# Table of outward shift of the neighbours and maximum shift of a host atom: arsenic vacancies

Values: outward shift of the neighbours and maximum shift of a host atom of 7 arsenic vacancies, obtained from PET-OMat-S+D3(BJ) calculations run in UPET 0.3.1.

\begin{tabular}{lrrrr}
\hline
crystal & crystal structure & defect & mean outward shift of neighbours (Å) & max. shift of a host atom (Å) \\
\hline
GaIn4As3P2 & R3m & As vacancy (site 2 of 3), cell of 29 atoms & -0.185 & 0.94 \\
Li4ZnCd3As4 & P-43m & As vacancy, cell of 23 atoms & -0.021 & 0.45 \\
Ga3InAs4 & Amm2 & As vacancy (next to 4 Ga), cell of 31 atoms & -0.046 & 0.65 \\
B2SbAs & P-4m2 & As vacancy, cell of 31 atoms & 0.180 & 0.19 \\
AlGa2As3 & P3m1 & As vacancy (next to 4 Ga), cell of 23 atoms & -0.207 & 0.62 \\
Ga2InAsP2 & Cm & As vacancy, cell of 35 atoms & -0.159 & 0.65 \\
Al4B2Sb3As3 & P3m1 & As vacancy (next to 1 Al and 3 B), cell of 35 atoms & 0.215 & 1.05 \\
\hline
\end{tabular}

Sorting by maximum shift of a host atom gives no clear order in outward shift of the neighbours.